The table lists the volume per atom, minimum direct gap and effective hole mass of 12 crystals of space group P312, calculated with PBE in VASP. Whether every one of these crystals can actually be made is not settled by such calculations. Some of them exist only on paper.

```
crystal    volume per atom (Å³)  minimum direct gap (eV)  hole mass (mₑ)
MoGePbO6                   13.9                      0.8             0.6
NbGeAsO6                   12.6                      0.9             0.6
LiPtClO6                   11.0                      1.2             1.7
NbPbAsO6                   14.2                      1.3             0.6
TaPbAsO6                   14.2                      1.5             0.6
CdMoSnO6                   13.3                      2.1             1.3
PbSbAsO6                   14.2                      2.4             0.7
PbSbPO6                    13.4                      2.8             0.7
NaCaLaI6                   43.5                      2.8             0.9
NaCaLaBr6                  34.8                      3.7             1.2
LaHfTaO6                   14.5                      4.3             2.1
NaCaLaCl6                  29.5                      4.4             1.7
```

The largest volume per atom in the table belongs to NaCaLaI6 (43.5 Å³), the smallest to LiPtClO6 (11.0 Å³). Crystals with a larger minimum direct gap tend to have a larger volume per atom as well. Compare PbSbPO6 and NbPbAsO6: PbSbPO6 has the larger minimum direct gap, 2.8 eV against 1.3 eV, yet its volume per atom of 13.4 Å³ is smaller than the 14.2 Å³ found for NbPbAsO6. The 3 crystals that contain calcium have a mean volume per atom of 35.9 Å³, the others 13.5 Å³.